Using GPAW, we computed the band gaps of 8 crystals that contain rubidium at the HSE06@PBE level. The results are listed in the table. Structural relaxation had been carried out separately with r2SCAN before the properties were computed. The column for the mean atomic mass contains values derived from the chemical formulae, not from the calculations.

```
crystal,structure,band gap (eV),mean atomic mass (u)
Rb2TaNbO6,Pmm2,4.122,54
Rb3BrO,Pm-3m,1.837,70
Rb2SiF6,Fm-3m,9.604,35
CsRbAgBiF6,F-43m,4.179,65
RbS3Cl,R3m,2.793,43
Rb2Li2SeS,P2_1/m,3.474,49
CsRb6Na5O12,Pmm2,3.146,40
RbO,Immm,3.508,51
```

No systematic correlation between the band gap and the mean atomic mass is apparent in these data. With a band gap of 9.604 eV, Rb2SiF6 stands at the upper end of the range, while Rb3BrO, at 1.837 eV, marks the lower end.